# Computed band gap and bulk modulus for a set of crystals that contain oxygen

For 9 crystals that contain oxygen, the band gap and bulk modulus were calculated with PBEsol, using Quantum ESPRESSO. The table collects the results.

```
crystal     structure  band gap (eV)  bulk modulus (GPa)
NaNO3            R-3c          3.050               28.73
Ga3AsP2O12         C2          3.716               37.26
K2SrSb2O7      I4/mmm          0.521               93.26
ZrCdO3            R-3          3.116              148.95
Sc2Si2O7         C2/m          4.408              167.70
Sc2AlInO6          R3          3.825              189.45
Sc2TaNbO8        Immm          2.263              201.72
TiGe2SnO8        Cmmm          1.711              219.44
HfSi2SnO8        Immm          2.535              248.07
```

Knowing the bulk modulus of a crystal here says little about its band gap.